For 11 crystals of three elements I computed the mean nearest-neighbour distance, density and formation energy with PET-OMAD-S+D3(BJ) in UPET. The table gives the results. I list the mean atomic mass for reference. It comes from the formula, not from the calculations.

| crystal | mean nearest-neighbour distance (Å) | density (g/cm³) | mean atomic mass (u) | formation energy (eV/atom) |
|---|---|---|---|---|
| Zn3SeS2 (Imm2) | 2.31 | 4.787 | 56.5 | -0.78 |
| AlB3Sb4 (P-43m) | 2.33 | 5.676 | 68.3 | 0.42 |
| Cd5TeS4 (R3m) | 2.52 | 5.302 | 81.8 | -0.56 |
| Ru2SiGe (P2_1) | 2.40 | 9.652 | 75.7 | -0.58 |
| ZrSi3C4 (R3m) | 1.91 | 4.037 | 27.9 | -0.10 |
| Al5InN6 (R32) | 1.91 | 4.424 | 27.8 | -1.16 |
| W2Se3S (P-3m1) | 2.47 | 9.656 | 106.1 | -0.68 |
| Sc3InN4 (C2/m) | 2.20 | 5.660 | 38.2 | -1.64 |
| ScAlN2 (P3m1) | 1.93 | 3.459 | 25.0 | -1.61 |
| W2Se3S (P-6m2) | 2.47 | 9.668 | 106.1 | -0.68 |
| CuSbSe2 (Pnma) | 2.41 | 6.518 | 85.8 | -0.15 |

Most crystals with a larger mean nearest-neighbour distance also have a higher mean atomic mass. This does not hold for Cd5TeS4 and W2Se3S (P-3m1). With 2.52 Å against 2.47 Å, Cd5TeS4 has the larger mean nearest-neighbour distance, yet its mean atomic mass is lower: 81.8 u against 106.1 u.